# Calculated volume per atom and density of elemental crystals

The calculations cover 8 elemental crystals. They were run with GFN1-xTB in tblite 0.8.0. The table collects the resulting volume per atom and density.

| crystal | structure | volume per atom (Å³) | density (g/cm³) |
|---|---|---|---|
| Pd | bcc | 15.8 | 11.192 |
| Sn | Ia-3 | 30.0 | 6.576 |
| Ge | Ia-3 | 22.6 | 5.344 |
| C | P4_32_12 | 5.4 | 3.676 |
| Ge | hcp | 18.4 | 6.568 |
| Ge | diamond | 24.4 | 4.947 |
| W | fcc | 16.9 | 18.092 |
| Ge | Pm-3m | 19.8 | 6.087 |

The largest volume per atom in the table is that of Sn. The smallest is that of C. There is no clear tendency linking the density to the volume per atom here. Recall the basic relation. Density is mass per atom over volume per atom. For u and Å³, the factor 1.6605 yields g/cm³.